# Energy of the first bright exciton, refractive index at 589 nm with excitons and exciton binding energy for a set of crystals of three elements

For 15 crystals of three elements I computed energy of the first bright exciton, refractive index at 589 nm with excitons and exciton binding energy at the HSE06+BSE level in VASP. The table gives the values. All structures used here had first been relaxed with HSE06. The mean atomic mass is not a result of the calculations. It follows directly from the formula.

```
crystal    structure  first bright exciton (eV)  mean atomic mass (u)  refractive index at 589 nm, with excitons  binding energy of the lowest direct exciton (eV)
KNbO3           P4mm                      3.402                    36                                      2.387                                              0.49
Li6Br3N        P-3m1                      2.684                    30                                      2.186                                              0.51
Sc2Sn2O7        C2/m                      4.295                    40                                      2.007                                              0.54
TiZnO3           R3c                      4.202                    32                                      2.350                                              0.61
Li6NCl3        P-3m1                      2.861                    16                                      2.043                                              0.62
LiNbO3           R3c                      4.624                    30                                      2.361                                              0.70
TiSnO4         I-4m2                      3.580                    38                                      2.308                                              0.78
ZrSiO4      I4_1/amd                      5.848                    31                                      2.036                                              0.92
PNO       I2_12_12_1                      6.021                    20                                      1.813                                              1.16
V2Zn2O7         C2/m                      2.950                    31                                      2.233                                              1.21
Ca3Nb2O8        C2/m                      4.927                    33                                      1.969                                              1.22
K3SbO4         P-43n                      3.551                    38                                      1.755                                              1.64
Ca3V2O8         C2/m                      4.001                    27                                      2.027                                              1.81
BaMoO4        I4_1/a                      3.976                    50                                      1.939                                              2.05
LiBF4           Cmcm                      8.818                    16                                      1.361                                              2.36
```

- Crystals with a larger exciton binding energy mostly have a lower refractive index at 589 nm with excitons.
- V2Zn2O7 and Sc2Sn2O7 are an exception. V2Zn2O7 has the larger exciton binding energy (1.21 eV against 0.54 eV). Yet its refractive index at 589 nm with excitons is higher, at 2.233 against 2.007.
- I record a further deviation for LiNbO3 relative to Li6Br3N: the exciton binding energy of LiNbO3 (0.70 eV) is larger than that of Li6Br3N (0.51 eV), whereas the refractive index at 589 nm with excitons of LiNbO3 (2.361) is higher than that of Li6Br3N (2.186).